# Crystals of two elements: minimum direct gap and lattice thermal conductivity at 300 K

The table lists minimum direct gap and lattice thermal conductivity at 300 K for 8 crystals of two elements, calculated with rVV10 in the unnamed code. The mean atomic mass is not calculated but follows from the formula.

```
crystal,minimum direct gap (eV),mean atomic mass (u),lattice thermal conductivity at 300 K (W/(m K))
WSe2 (P6_3mc),1.4,114,27.27
MoSe2 (R3m),1.4,85,26.16
MoTe2 (R3m),1.0,117,13.76
WTe2 (R3m),1.0,146,14.17
MoTe2 (P6_3mc),0.9,117,12.69
HfS2 (Fd-3m),0.6,81,3.98
InS (R3m),0.4,73,9.35
InS (P-6m2),0.4,73,8.99
```

- For the 3 crystals that contain sulfur, the minimum direct gap averages 0.5 eV. The remaining crystals average 1.1 eV.
- A larger minimum direct gap tends to go with a higher lattice thermal conductivity at 300 K, with some exceptions.
- Compared with InS (R3m), HfS2 has the larger minimum direct gap (0.6 eV against 0.4 eV), yet its lattice thermal conductivity at 300 K of 3.98 W/(m K) is lower than the 9.35 W/(m K) of InS (R3m).